Maximum zone-centre phonon frequency without LO shift and volume per atom of crystals of three elements

Here we collect the maximum zone-centre phonon frequency without LO shift and volume per atom of 9 crystals of three elements. Every value was calculated with LDA, using the unnamed code.

```
crystal  structure  max. phonon at Γ, no LO shift (cm⁻¹)  volume per atom (Å³)
ScInO3    P6_3/mmc                                654.61                 12.36
Sc3InN4       Cmmm                                635.09                 11.21
Ta2WN3         R32                                587.94                 10.23
ZnCdO2        P3m1                                559.65                 13.26
Zn3SnO4       C2/m                                494.62                 11.37
SiGeSn2       Pmm2                                342.93                 26.91
ZrGeTe      P4/nmm                                242.75                 20.59
In2GeS         R3m                                240.86                 26.95
Ca2AgAu    Heusler                                213.12                 22.13
```

Looking down the volume per atom column, the largest value belongs to In2GeS (26.95 Å³) and the smallest to Ta2WN3 (10.23 Å³). As a rule of thumb, the maximum zone-centre phonon frequency without LO shift tends to be lower where the volume per atom is larger. There are exceptions. Not every crystal fits, though. ScInO3 has a larger volume per atom than Ta2WN3 (12.36 Å³ against 10.23 Å³), yet a higher maximum zone-centre phonon frequency without LO shift (654.61 cm⁻¹ against 587.94 cm⁻¹). On average, the volume per atom is 24.82 Å³ for the 3 crystals that contain germanium and 13.43 Å³ for the rest.